Computed density of states near the Fermi level and distance to the site's neighbours for a set of point defects in crystals that contain niobium

Calculations with PBE in VASP 6.6.1 provide the density of states near the Fermi level and distance to the site's neighbours of 9 point defects in crystals that contain niobium, which are set out in the table below.

| crystal | crystal structure | defect | DOS within 0.4 eV of the Fermi level (states/eV per atom) | mean distance to neighbours (Å) |
|---|---|---|---|---|
| SrNb2PbO6 | P4/mmm | In-doped, cell of 40 atoms | 0.281 | 2.9545 |
| TiTaNbAl9 | Fmm2 | 3.7% In | 0.280 | 2.8909 |
| ZrHf3Nb2N6 | P3m1 | P-doped, cell of 36 atoms | 0.367 | 2.4469 |
| Ti4NbN5 | Immm | 10% O | 0.438 | 2.2472 |
| Ta4NbC5 | I4/mmm | 20% N | 0.343 | 2.2457 |
| TiNb2CN2 | P-3m1 | Mn-doped, cell of 24 atoms | 0.415 | 2.1948 |
| Nb3Mo3N4 | P4mm | 25% C | 0.450 | 2.1941 |
| HfNb3Al2C2 | P3m1 | Ta-doped, cell of 32 atoms | 0.351 | 2.1794 |
| Ta2Nb4C3 | P-3m1 | 12.5% Mn | 0.457 | 2.0889 |

The density of states near the Fermi level and the distance to the site's neighbours tend to run in opposite directions here: a higher density of states near the Fermi level usually goes together with a smaller distance to the site's neighbours. An exception can be seen in Ti4NbN5 with 10% O compared with Ta-doped HfNb3Al2C2, since Ti4NbN5 with 10% O has a higher density of states near the Fermi level (0.438 states/eV per atom as opposed to 0.351 states/eV per atom) but a larger distance to the site's neighbours (2.2472 Å as opposed to 2.1794 Å). The 4 crystals that contain nitrogen have a mean density of states near the Fermi level of 0.417 states/eV per atom, while the remaining ones have a mean of 0.342 states/eV per atom. The highest density of states near the Fermi level in the table is found for Ta2Nb4C3 with 12.5% Mn, namely 0.457 states/eV per atom, and the lowest for TiTaNbAl9 with 3.7% In, namely 0.280 states/eV per atom.